Computed values of the lattice parameter c and minimum direct gap are given for 8 crystals of space group P4/nmm that contain fluorine. We used r2SCAN+D3(BJ) within VASP.

```
crystal   c (Å)  minimum direct gap (eV)
BaCuSF    9.018                    1.869
BaCuSeF   9.102                    1.729
BaCuTeF   9.319                    1.205
CaPbF4    9.497                    4.711
SrPbF4    9.632                    4.702
BaPbF4    9.968                    4.628
BaSnF4   10.809                    3.942
SrBiS2F  13.915                    1.017
```

Among these crystals, the lattice parameter c is largest for SrBiS2F (13.915 Å). It is smallest for BaCuSF (9.018 Å). The table gives no clear link between the minimum direct gap and the lattice parameter c. Moving one element down its group gives BaCuSF 9.018 Å, BaCuSeF 9.102 Å, BaCuTeF 9.319 Å. The lattice parameter c increases steadily.